### Densities of states near the Fermi level of crystals of space group P4/mmm

The following table gives the densities of states near the Fermi level for 8 crystals of space group P4/mmm. The values are results of PBE calculations run in FLEUR MaX-R8.1. The crystal structures had been relaxed with PBEsol beforehand. The mean atomic mass in the table is not a calculated result but follows directly from the chemical formula.

```
crystal    DOS within 0.2 eV of the Fermi level (states/eV per atom)  mean atomic mass (u)
Fe2PtRu                                                        1.491                 102.0
Al7Si                                                          0.375                  27.1
Sr2TiTaO6                                                      0.209                  50.0
Al3Ru                                                          0.304                  45.5
BaPd2As2                                                       0.406                 100.0
GaSb                                                           0.467                  95.7
NiPt                                                           1.470                 126.9
SbSe3                                                          0.560                  89.7
```

The density of states near the Fermi level and the mean atomic mass show a broad tendency to go together. Crystals with a higher density of states near the Fermi level mostly also have a higher mean atomic mass. The trend does not hold for all pairs. The density of states near the Fermi level of Al7Si is higher than that of Sr2TiTaO6 (0.375 states/eV per atom against 0.209 states/eV per atom), but its mean atomic mass is lower (27.1 u against 50.0 u).